Using Quantum ESPRESSO with PBE, the band gap and mean nearest-neighbour distance were computed for 10 films that contain tellurium. The table below summarises the results.

```
crystal            crystal structure                     film  band gap (eV)  mean nearest-neighbour distance (Å)
TeO2(010)                 P2_12_12_1                    7.7 Å            3.0                               1.8897
MgTe(10-10)                 wurtzite                   12.0 Å            2.4                               2.7623
RbKLa2Te4(010)                  C2/m                    7.1 Å            1.3                               3.2427
Hg5Te2Se2S(11-20)                R3m                    9.0 Å            0.7                               2.6387
GeSn4Te4Se(11-20)                R3m                    8.8 Å            0.6                               2.8860
CuTe2Br(010)                  P2_1/c                    7.2 Å            0.2                               2.5108
PdTe2(10-10)                       –  11 Å, Te at the surface            0.0                               2.6896
PdTe(11-20)                        –  10 Å, Pd at the surface            0.0                               2.7361
ZrTe(100)                       Pnma                   14.8 Å            0.0                               2.9145
CrTe(001)                  rock salt                   11.4 Å            0.0                               2.8103
```

The mean nearest-neighbour distance ranged from 1.8897 Å for TeO2(010) to 3.2427 Å for RbKLa2Te4(010). The values did not reveal any clear connection between the band gap and the mean nearest-neighbour distance.